## Crystals of space group Fm-3m: refractive index and mean nearest-neighbour distance

Here we look at 14 crystals of space group Fm-3m. For each one, the table gives the refractive index and mean nearest-neighbour distance, calculated with PBE using Quantum ESPRESSO 7.5.

```
crystal     long-wavelength refractive index  mean nearest-neighbour distance (Å)
Rb2TeI6                                2.237                               3.2461
Cs2NaLaCl6                             1.626                               3.0173
Rb2TeBr6                               1.933                               3.0034
Cs2PbCl6                               1.726                               2.8541
Cs2ScAgCl6                             1.832                               2.7856
Cs2HfCl6                               1.642                               2.7658
Cs2PtCl6                               1.710                               2.6643
Cs2GeCl6                               1.655                               2.6539
RbKCd2F6                               1.535                               2.4273
Rb2TeF6                                1.466                               2.3705
Ba2TiSnO6                              2.313                               2.1868
Sr2AlSbO6                              2.007                               2.1104
Sr2TaAlO6                              2.079                               2.1079
K2SiF6                                 1.361                               1.9903
```

The mean nearest-neighbour distance runs from 1.9903 Å for K2SiF6 up to 3.2461 Å for Rb2TeI6. In this table, the refractive index and the mean nearest-neighbour distance are not related in any clear way.